## Computed minimum direct gap, ionisation energy, electron affinity and surface energy for films with (11-20) faces

Listed below are 10 films with (11-20) faces together with their minimum direct gap, ionisation energy, electron affinity and surface energy. These values were obtained from calculations with PBE performed in CP2K.

```
crystal	crystal structure	film	minimum direct gap (eV)	ionisation energy (eV)	electron affinity (eV)	surface energy (J/m²)
Y2ScAlN4(11-20)	R3m	8.2 Å	0.650	3.1	2.41	2.0
Al4InAs2P3(11-20)	R3m	6.0 Å	0.493	5.5	5.06	0.8
Al2GaSb3(11-20)	P3m1	8.8 Å	1.173	4.8	4.04	0.5
CdSnP2(11-20)	R3m	8.5 Å	0.585	5.2	4.59	0.5
Cs2HF(11-20)	R-3m	6.6 Å	2.381	3.3	0.96	0.3
MgPbSeS(11-20)	R3m	8.1 Å	2.051	5.1	3.25	0.3
Zn2SeS(11-20)	R3m	3.9 Å	2.771	5.9	3.12	0.3
KIn2AgSe2(11-20)	P-3m1	4.1 Å	1.010	4.3	3.34	0.2
KSn2AsBr2(11-20)	P-6m2	8.3 Å	0.616	4.2	3.72	0.2
ZnHgSe2(11-20)	R3m	6.3 Å	1.155	5.6	4.45	0.2
```

A tendency was apparent for the electron affinity to be smaller in crystals whose minimum direct gap was larger. An exception to this tendency was Al2GaSb3(11-20): its minimum direct gap was larger than that of Y2ScAlN4(11-20) (1.173 eV against 0.650 eV), yet its electron affinity was larger (4.04 eV against 2.41 eV). Another exception involved ZnHgSe2(11-20) and KSn2AsBr2(11-20). Although ZnHgSe2(11-20) had the larger minimum direct gap, at 1.155 eV against 0.616 eV for KSn2AsBr2(11-20), its electron affinity of 4.45 eV was larger than the 3.72 eV found for KSn2AsBr2(11-20). Among the crystals in the table, 4 contain selenium. Their mean minimum direct gap was 1.747 eV, while that of the others was 0.983 eV.